Formation energy, volume per atom and band gap of crystals of space group I-4

The values in this table are formation energy, volume per atom and band gap for 14 crystals of space group I-4, calculated in VASP 6.6.1 at the LDA level. Keep in mind that the average atomic mass is simply worked out from the formula and involves no calculation of the crystal.

<table>
<tr><th>crystal</th><th>formation energy (eV/atom)</th><th>volume per atom (Å³)</th><th>mean atomic mass (u)</th><th>band gap (eV)</th></tr>
<tr><td>Sc2CdS4</td><td>-1.3878</td><td>24.5</td><td>47</td><td>2.2</td></tr>
<tr><td>Hg2GeSnAs4</td><td>0.0180</td><td>26.1</td><td>112</td><td>0.0</td></tr>
<tr><td>Ga4BiSb2P</td><td>-0.1135</td><td>26.1</td><td>95</td><td>0.0</td></tr>
<tr><td>BeSeO4</td><td>-1.6188</td><td>12.4</td><td>25</td><td>4.2</td></tr>
<tr><td>Cu2HgSnTe4</td><td>-0.1091</td><td>28.7</td><td>120</td><td>0.0</td></tr>
<tr><td>AlInCu2Se4</td><td>-0.5109</td><td>22.1</td><td>73</td><td>0.3</td></tr>
<tr><td>Cu2HgSnSe4</td><td>-0.2490</td><td>23.5</td><td>95</td><td>0.0</td></tr>
<tr><td>YInAg2Te4</td><td>-0.4134</td><td>33.3</td><td>116</td><td>1.1</td></tr>
<tr><td>BeTeO4</td><td>-1.6536</td><td>14.1</td><td>33</td><td>2.6</td></tr>
<tr><td>AgAuHgSiSe4</td><td>-0.1532</td><td>24.4</td><td>106</td><td>0.0</td></tr>
<tr><td>YNbSi2O8</td><td>-3.3160</td><td>9.7</td><td>30</td><td>2.8</td></tr>
<tr><td>In5As4P</td><td>-0.2069</td><td>26.9</td><td>90</td><td>0.0</td></tr>
<tr><td>MgZnCdHgTe4</td><td>-0.4235</td><td>31.4</td><td>114</td><td>0.7</td></tr>
<tr><td>YTi2NbO8</td><td>-3.4610</td><td>10.5</td><td>34</td><td>2.5</td></tr>
</table>

Of all the entries, YInAg2Te4 comes out with the largest volume per atom (33.3 Å³) and YNbSi2O8 with the smallest (9.7 Å³). On the whole, the mean atomic mass rises along with the volume per atom: where the volume per atom is larger, the mean atomic mass is usually higher too. The trend does not hold everywhere. In5As4P has a larger volume per atom than AgAuHgSiSe4 (26.9 Å³ vs. 24.4 Å³), and still its mean atomic mass (90 u) is lower than that of AgAuHgSiSe4 (106 u). Sc2CdS4 and Cu2HgSnSe4 are another exception: Sc2CdS4 has the larger volume per atom of the two (24.5 Å³ against 23.5 Å³), yet its mean atomic mass is lower, at 47 u compared with 95 u for Cu2HgSnSe4. Splitting the table helps here: the 4 crystals that contain oxygen average 11.7 Å³ in volume per atom, the others 26.7 Å³. Measured band gaps are usually larger than the ones LDA gives.